## Data on crystals that contain silicon: static permittivity and maximum zone-centre phonon frequency without LO shift

The static permittivity and maximum zone-centre phonon frequency without LO shift of the 10 crystals that contain silicon in the following table are calculated values, obtained with PBE as implemented in the unnamed plane-wave code.

| crystal | static relative permittivity | max. phonon at Γ, no LO shift (cm⁻¹) |
|---|---|---|
| Si4GePbN8 (Pm) | 11.9 | 970.8 |
| ZrSiO4 (I4_1/amd) | 13.6 | 966.8 |
| Ti3Si3N8 (P-6) | 12.4 | 929.7 |
| Si5GeN8 (I-4) | 9.8 | 919.6 |
| SiC (R3m) | 10.5 | 911.1 |
| Si3N4 (I-43d) | 9.5 | 905.7 |
| Si2GeN4 (I-42d) | 10.2 | 904.8 |
| ZnAl6SiN8 (Pm) | 9.2 | 849.3 |
| K2SiF6 (Fm-3m) | 6.4 | 692.4 |
| Li2CdSiSe4 (I-4) | 8.7 | 393.9 |

At one end of the range stands ZrSiO4, whose static permittivity of 13.6 is the highest in the table, and at the other end K2SiF6, with 6.4. There is a general tendency for the static permittivity to be higher in crystals whose maximum zone-centre phonon frequency without LO shift is higher. Si4GePbN8 and ZrSiO4 go against this: Si4GePbN8 has the higher maximum zone-centre phonon frequency without LO shift of the two (970.8 cm⁻¹ against 966.8 cm⁻¹), yet its static permittivity is lower (11.9 against 13.6).